Below are 15 crystals of four elements with their density, mean nearest-neighbour distance and minimum direct gap. The values come from PBEsol calculations in VASP. The mean atomic mass needs no calculation beyond the formula itself.

```
crystal,structure,density (g/cm³),mean atomic mass (u),mean nearest-neighbour distance (Å),minimum direct gap (eV)
CaMg2PN,P4/mmm,2.714,27,2.3121,0.25
YScC3N6,Cm,3.302,23,1.4129,2.23
GaBSO2,Ima2,3.598,29,1.6682,2.22
Li2NbSbO6,Amm2,3.796,32,1.9016,1.55
Al2GaBN4,Cm,4.157,24,1.7372,3.39
Mg2Cd3TeS4,I-4m2,4.183,64,2.5151,0.96
Sr2TiI2N2,I4/mmm,5.249,72,2.5211,0.49
YScIn2O6,P-3m1,5.675,46,2.1258,2.23
LuYAl2O6,P2_1/c,5.775,41,1.8533,2.82
Ge4SnTe4S,R3m,6.134,95,2.8121,0.42
ScAl2BiO6,R3,6.462,40,1.9553,2.99
GaInHgTe4,I-4,6.511,128,2.6900,0.59
ScAl2In3N6,C2,6.625,44,2.1401,2.04
Sr2TaGaN4,P4mm,6.705,60,2.0821,0.98
Ba2NiPtO6,P3m1,7.359,62,2.0773,1.05
```

Crystals with a larger mean nearest-neighbour distance mostly have a smaller minimum direct gap. The tendency does not hold for ScAl2BiO6 and GaBSO2. Although ScAl2BiO6 has the larger mean nearest-neighbour distance of the two (1.9553 Å, 1.6682 Å), its minimum direct gap of 2.99 eV is larger than the 2.22 eV of GaBSO2. The largest minimum direct gap belongs to Al2GaBN4 (3.39 eV) and the smallest to CaMg2PN (0.25 eV). For the 4 crystals that contain aluminium, the mean minimum direct gap is 2.81 eV. The remaining crystals give 1.18 eV.